Calculations with LDA in PySCF gave the effective electron mass and effective hole mass of 10 crystals of three elements, which are listed in the table. The geometries came from an earlier relaxation with PBE. No calculation was needed for the mean atomic mass, which followed from the formula.

```
crystal            electron mass (mₑ)  mean atomic mass (u)  hole mass (mₑ)
Si7SnC8 (P3m1)                    0.4                 25.71             0.6
Al4AsP3 (P-43m)                   0.3                 34.47             0.3
Al4As3P (P-43m)                   0.3                 45.46             0.2
Al4SbAs3 (P-43m)                  0.1                 56.81             0.2
Al4Sb3As (P-43m)                  0.2                 68.52             0.2
CsK3Se6 (Cm)                      0.6                 72.40             1.7
CsKSe3 (Cmc2_1)                   0.6                 81.78             2.2
In2SeS (Pmn2_1)                   0.3                 85.17             0.6
Cs3KSe6 (Cm)                      0.5                 91.17             1.9
Cs2TeSe2 (Cmc2_1)                 0.5                110.27             1.3
```

For the 4 entries that contain caesium, the mean effective electron mass came to 0.6 mₑ. For the others it came to 0.3 mₑ. Where the effective hole mass was larger, the effective electron mass was usually larger too. Cs3KSe6 and CsK3Se6 went against this tendency. Cs3KSe6 had the larger effective hole mass (1.9 mₑ against 1.7 mₑ), yet its effective electron mass (0.5 mₑ) was smaller than that of CsK3Se6 (0.6 mₑ).